# Table of bulk modulus, Poisson's ratio and longitudinal speed of sound for crystals that contain sulfur

We calculated the bulk modulus, Poisson's ratio and longitudinal speed of sound of 8 crystals that contain sulfur with r2SCAN+rVV10, using the unnamed code, and the results are given below.

```
crystal,bulk modulus (GPa),Poisson's ratio,longitudinal speed of sound (km/s)
Ga2Te2S (Cc),31.6,0.2878,3.26
TaCu3S4 (P-43m),45.7,0.2445,4.03
Pb3TeSeS (P3m1),52.5,0.2622,3.38
Zn3Hg3TeSe3S2 (P31m),59.2,0.3543,3.55
CdSn2Se2S (P3m1),60.2,0.3174,3.93
MgZnCd2S2O2 (Amm2),79.6,0.4077,4.70
Cr3AlCd2S8 (R-3m),92.0,0.3321,5.81
Cr2CdS4 (spinel),92.6,0.3381,5.68
```

Crystals with a higher Poisson's ratio mostly had a higher bulk modulus as well. A counterexample was Zn3Hg3TeSe3S2 compared with Cr3AlCd2S8. Its Poisson's ratio of 0.3543 exceeded the 0.3321 of Cr3AlCd2S8, but its bulk modulus of 59.2 GPa was lower than the 92.0 GPa of Cr3AlCd2S8. MgZnCd2S2O2 and Cr2CdS4 likewise departed from the tendency. With 0.4077, MgZnCd2S2O2 had a higher Poisson's ratio than Cr2CdS4, which had 0.3381, but the bulk modulus of MgZnCd2S2O2 (79.6 GPa) was lower than that of Cr2CdS4 (92.6 GPa).